Band gaps across crystals that contain arsenic

Here are band gaps for 6 crystals that contain arsenic. None of these are measured. They were calculated with r2SCAN+D3(BJ) in GPAW 26.7.0. Unlike the other columns, the mean atomic mass is not computed. The formula gives it. These results say nothing about whether each crystal can be made. Some of them exist only on paper.

| crystal | mean atomic mass (u) | band gap (eV) |
|---|---|---|
| ScIn2Bi2As (P-6m2) | 128 | 0.00 |
| NbAlAs2Br2 (P2/m) | 72 | 0.00 |
| AlAs (rock salt) | 51 | 0.00 |
| Al4As3P (I-42m) | 45 | 1.70 |
| Al3AsP2 (P3m1) | 36 | 1.69 |
| InB4As2N3 (Cm) | 35 | 0.44 |

Compare mean atomic mass and band gap. In most cases, the crystal with the higher mean atomic mass has the smaller band gap. Compare Al4As3P with InB4As2N3. Al4As3P has the higher mean atomic mass: 45 u against 35 u. Its band gap is larger, though: 1.70 eV against 0.44 eV.